Calculated volume per atom, longitudinal speed of sound and density of crystals of four elements

This table lists the volume per atom, longitudinal speed of sound and density of 11 crystals of four elements. All values were calculated with CHGNet 0.3.0+D3(BJ) in the chgnet package.

| crystal | structure | volume per atom (Å³) | longitudinal speed of sound (km/s) | density (g/cm³) |
|---|---|---|---|---|
| Li2TaAsO6 | R3 | 10.3 | 4.7 | 5.909 |
| ZrHfMo2O8 | P2/m | 10.7 | 6.8 | 7.609 |
| Lu2NbVO8 | C2 | 11.7 | 5.3 | 7.374 |
| LiV4BiO12 | P-1 | 11.9 | 4.6 | 4.756 |
| Sc3In3WO12 | R3 | 12.0 | 5.9 | 6.224 |
| ZrHfW2O10 | P1 | 12.6 | 4.6 | 7.507 |
| KMnTlF4 | I4mm | 17.2 | 3.4 | 5.159 |
| RbKMnF4 | I4mm | 17.4 | 4.3 | 3.474 |
| CsKMnF4 | I4mm | 18.4 | 3.8 | 3.896 |
| MgZnSeS | P3m1 | 22.6 | 4.4 | 3.693 |
| ZnCdSeS | P3m1 | 23.9 | 4.0 | 5.018 |

Of the crystals listed, ZrHfMo2O8 has the highest longitudinal speed of sound (6.8 km/s) and KMnTlF4 the lowest (3.4 km/s). Across the table, a larger volume per atom tends to go with a lower longitudinal speed of sound.

MgZnSeS and KMnTlF4 go against this tendency. MgZnSeS has the larger volume per atom of the two (22.6 Å³ against 17.2 Å³), yet its longitudinal speed of sound (4.4 km/s) is higher than that of KMnTlF4 (3.4 km/s). Averaging the longitudinal speed of sound over the 6 crystals that contain oxygen gives 5.3 km/s. The same average over the other crystals gives 4.0 km/s.